# A table of crystals of space group Cm with their density, mean nearest-neighbour distance and formation energy

We list below the density, mean nearest-neighbour distance and formation energy of 9 crystals of space group Cm. None of these numbers is measured: all come from PBEsol calculations run in VASP.

\begin{tabular}{lrrr}
\hline
crystal & density (g/cm³) & mean nearest-neighbour distance (Å) & formation energy (eV/atom) \\
\hline
Ba3Pd6Sb2AsP3 & 7.4 & 2.6491 & -0.7611 \\
Si5Sn2C3 & 4.3 & 2.0311 & 0.3284 \\
Cd6TeSe3S2 & 5.5 & 2.5871 & -0.5389 \\
MgCd4HgSe6 & 5.7 & 2.6175 & -0.6036 \\
Ge9C & 5.5 & 2.2731 & 0.2077 \\
Al3InBi3As & 6.1 & 2.6365 & 0.0134 \\
Bi2Sb2P3Br3 & 5.7 & 2.5956 & -0.0137 \\
Al12BiSb4AsP6 & 3.7 & 2.4412 & -0.2718 \\
Mg2Zn2SiGeO8 & 4.2 & 1.7764 & -2.0968 \\
\hline
\end{tabular}

The mean nearest-neighbour distance ranges from 1.7764 Å for Mg2Zn2SiGeO8 up to 2.6491 Å for Ba3Pd6Sb2AsP3. In most of the table, the mean nearest-neighbour distance grows with the density, so that a higher density tends to come with a larger mean nearest-neighbour distance. Si5Sn2C3 and Al12BiSb4AsP6 go against the tendency. Although the density of Si5Sn2C3 is higher (4.3 g/cm³ versus 3.7 g/cm³), its mean nearest-neighbour distance is smaller than that of Al12BiSb4AsP6 (2.0311 Å versus 2.4412 Å).